# Crystals of two elements compared by bulk modulus and shear modulus

For 9 crystals of two elements, the table gives the bulk modulus and shear modulus as calculated with PBEsol in VASP.

```
crystal    structure  bulk modulus (GPa)  shear modulus (GPa)
KF         rock salt                  34                 18.3
NiRu3     Cu3Au type                 314                166.5
SrPb            Cmcm                  31                 18.1
RuO2            Pa-3                 314                162.2
ZnTe             R3m                  51                 23.9
InP         P4_2/mnm                  61                 21.2
Bi3Sb             Pm                  40                 16.8
SrRh2    cubic Laves                 125                 44.9
AlMo            Cmmm                 190                 84.7
```

In most cases, the crystal with the higher bulk modulus also has the higher shear modulus. InP departs from this trend: its bulk modulus is higher than that of ZnTe (61 GPa against 51 GPa), yet its shear modulus is lower (21.2 GPa against 23.9 GPa).